### Results for crystals of space group P4/mmm that contain nitrogen: volume per atom and density

This table holds calculated volume per atom and density for 7 crystals of space group P4/mmm that contain nitrogen. The method was PET-OMat-S, run in UPET. Mean atomic mass depends only on the formula. It is not a result of the calculations.

| crystal | volume per atom (Å³) | mean atomic mass (u) | density (g/cm³) |
|---|---|---|---|
| ScZrN2 | 11.801 | 41 | 5.776 |
| Fe7CoN2 | 10.839 | 48 | 7.321 |
| Ti2NbMoN4 | 10.168 | 43 | 6.953 |
| ScHfN2 | 11.533 | 63 | 9.052 |
| ScTiN2 | 10.532 | 30 | 4.763 |
| ZrWN2 | 11.153 | 76 | 11.281 |
| V2CN | 8.888 | 32 | 5.974 |

In most pairs of crystals, the one with the higher mean atomic mass also has the higher density. ScZrN2 and V2CN break the tendency. With 41 u, the mean atomic mass of ScZrN2 is higher than the 32 u of V2CN. Its density, 5.776 g/cm³, is lower than the 5.974 g/cm³ of V2CN. Compared with V2CN, ScZrN2 has heavier atoms. It is nevertheless the less dense crystal. Its atoms are spread out more, at 11.801 Å³ per atom against 8.888 Å³. Density depends on mean atomic mass and volume per atom, and here the volume dominates. ZrWN2 has the highest density in the table, at 11.281 g/cm³. ScTiN2 has the lowest, at 4.763 g/cm³. Going down a group changes one element in ScTiN2 4.763 g/cm³, ScZrN2 5.776 g/cm³, ScHfN2 9.052 g/cm³. The density increases at each step.